### Formation energy, Poisson's ratio and elastic constant C33 of selected crystals that contain bismuth

The formation energy, Poisson's ratio and elastic constant C33 of 15 crystals that contain bismuth were determined by MACE-MPA-0 calculations in MACE and are presented below.

```json
[
  {"crystal": "MgTiBi2O6 (R-3)", "formation energy (eV/atom)": -2.21, "Poisson's ratio": 0.244, "C33 (GPa)": 186},
  {"crystal": "ScGa2BiO6 (R3)", "formation energy (eV/atom)": -2.19, "Poisson's ratio": 0.312, "C33 (GPa)": 184},
  {"crystal": "Ba3Bi2O6 (I4/mmm)", "formation energy (eV/atom)": -2.14, "Poisson's ratio": 0.281, "C33 (GPa)": 110},
  {"crystal": "ScBiTeO2 (I4mm)", "formation energy (eV/atom)": -1.92, "Poisson's ratio": 0.348, "C33 (GPa)": 127},
  {"crystal": "AlRuBi2O6 (R-3)", "formation energy (eV/atom)": -1.61, "Poisson's ratio": 0.318, "C33 (GPa)": 158},
  {"crystal": "BaAuBi (P6_3/mmc)", "formation energy (eV/atom)": -0.80, "Poisson's ratio": 0.272, "C33 (GPa)": 45},
  {"crystal": "BaMg2Bi2 (P-3m1)", "formation energy (eV/atom)": -0.61, "Poisson's ratio": 0.256, "C33 (GPa)": 47},
  {"crystal": "Na6BiAs (P4/mmm)", "formation energy (eV/atom)": -0.35, "Poisson's ratio": 0.302, "C33 (GPa)": 22},
  {"crystal": "AlGa5BiAs5 (P3m1)", "formation energy (eV/atom)": -0.29, "Poisson's ratio": 0.308, "C33 (GPa)": 114},
  {"crystal": "Cu3BiTe4 (I-42m)", "formation energy (eV/atom)": -0.08, "Poisson's ratio": 0.410, "C33 (GPa)": 49},
  {"crystal": "InCu2Au2Bi (I4mm)", "formation energy (eV/atom)": -0.05, "Poisson's ratio": 0.385, "C33 (GPa)": 104},
  {"crystal": "AlInBiAs (P3m1)", "formation energy (eV/atom)": -0.05, "Poisson's ratio": 0.374, "C33 (GPa)": 77},
  {"crystal": "GaInBi2 (P3m1)", "formation energy (eV/atom)": 0.03, "Poisson's ratio": 0.347, "C33 (GPa)": 61},
  {"crystal": "InNi3Bi (P-6m2)", "formation energy (eV/atom)": 0.06, "Poisson's ratio": 0.327, "C33 (GPa)": 208},
  {"crystal": "Zn4Bi3Sb (P-6m2)", "formation energy (eV/atom)": 0.09, "Poisson's ratio": 0.416, "C33 (GPa)": 67}
]
```

With some exceptions, the crystals with a higher formation energy also show a higher Poisson's ratio. One departure from the trend concerns BaMg2Bi2 and ScGa2BiO6: the formation energy of BaMg2Bi2 is higher (-0.61 eV/atom versus -2.19 eV/atom), yet its Poisson's ratio (0.256) is lower than that of ScGa2BiO6 (0.312).

Another deviation is found for AlGa5BiAs5 relative to ScBiTeO2. Despite a higher formation energy (-0.29 eV/atom versus -1.92 eV/atom), AlGa5BiAs5 has a Poisson's ratio of 0.308, which is lower than the 0.348 obtained for ScBiTeO2. For the 5 entries that contain oxygen, the mean formation energy amounts to -2.01 eV/atom, as against -0.20 eV/atom for the rest.